Using Quantum ESPRESSO with RPBE, we computed the maximum gap near the Fermi level and maximum atomic spin moment of 11 point defects in crystals that contain oxygen, and the table reports the results. The geometries were taken from a preceding relaxation with PBE.

| crystal | crystal structure | defect | max. gap near the Fermi level (eV) | max. spin moment of an atom (μB) |
|---|---|---|---|---|
| ZrO2 | P2_1/c | 12.5% N | 2.482 | 0.57 |
| K3Ta2NbO9 | P-3m1 | Ta vacancy, cell of 29 atoms | 1.361 | 0.87 |
| Y2TaNbO8 | C2 | Nb-on-Y antisite (site 2 of 2), cell of 24 atoms | 2.757 | 0.97 |
| SrTiO3 | cubic perovskite | Sr vacancy, cell of 39 atoms | 2.009 | 0.00 |
| Zr3GeO8 | I-42m | Nb-doped, cell of 24 atoms | 3.145 | 0.41 |
| K2TaNbO6 | Fm-3m | Ru-doped, cell of 40 atoms | 0.561 | 1.40 |
| Zr3HfO8 | I-42m | 16.7% Bi | 3.122 | 0.13 |
| KIO4 | I4_1/a | Cu interstitial, cell of 25 atoms | 1.010 | 0.44 |
| KNa2AuO2 | Pnnm | K vacancy, cell of 23 atoms | 2.169 | 0.13 |
| LaYNb2O8 | C2 | N-doped, cell of 24 atoms | 2.455 | 0.53 |
| NaLuO2 | I4_1/amd | Pb-doped, cell of 32 atoms | 2.168 | 0.10 |

Of all entries, Nb-doped Zr3GeO8 shows the largest maximum gap near the Fermi level and Ru-doped K2TaNbO6 the smallest, at 3.145 eV and 0.561 eV respectively. No systematic connection between the maximum atomic spin moment and the maximum gap near the Fermi level is apparent in these results. Taking only the 4 crystals that contain potassium, the mean maximum gap near the Fermi level comes to 1.275 eV. Over all other entries it is 2.591 eV.